Values of density and band gap across crystals of space group I-42m that contain tellurium

Calculations with r2SCAN in GPAW 26.7.0 give the density and band gap of 14 crystals of space group I-42m that contain tellurium, collected in the table.

```
crystal     density (g/cm³)  band gap (eV)
ZnCu2GeTe4             5.94           0.00
In2CdTe4               5.64           1.02
CdCu2PbTe4             6.41           0.00
MnCu2SnTe4             5.75           0.00
CaCu2GeTe4             5.15           0.80
Al2CuAgTe4             5.28           1.01
CdCu2GeTe4             5.98           0.16
ZnCu2SiTe4             5.73           0.49
Cu2HgSiTe4             6.42           0.34
CoCu2GeTe4             6.04           0.00
CdCu2SnTe4             5.99           0.18
Li2HgSiTe4             5.09           1.18
Ag2HgSiTe4             6.29           0.24
Au2HgSiTe4             7.60           0.00
```

Au2HgSiTe4 has the highest density in the table at 7.60 g/cm³, while Li2HgSiTe4 has the lowest at 5.09 g/cm³. Crystals with a higher density tend to have a smaller band gap. The trend does not hold for Cu2HgSiTe4 and ZnCu2GeTe4. Although the density of Cu2HgSiTe4 is higher (6.42 g/cm³ versus 5.94 g/cm³), its band gap, 0.34 eV, is larger than that of ZnCu2GeTe4, 0.00 eV. Likewise, Ag2HgSiTe4 combines a higher density than MnCu2SnTe4 (6.29 g/cm³ vs. 5.75 g/cm³) with a larger band gap (0.24 eV vs. 0.00 eV). The density shows no steady trend as one element descends its group: Cu2HgSiTe4 6.42 g/cm³, Ag2HgSiTe4 6.29 g/cm³, Au2HgSiTe4 7.60 g/cm³.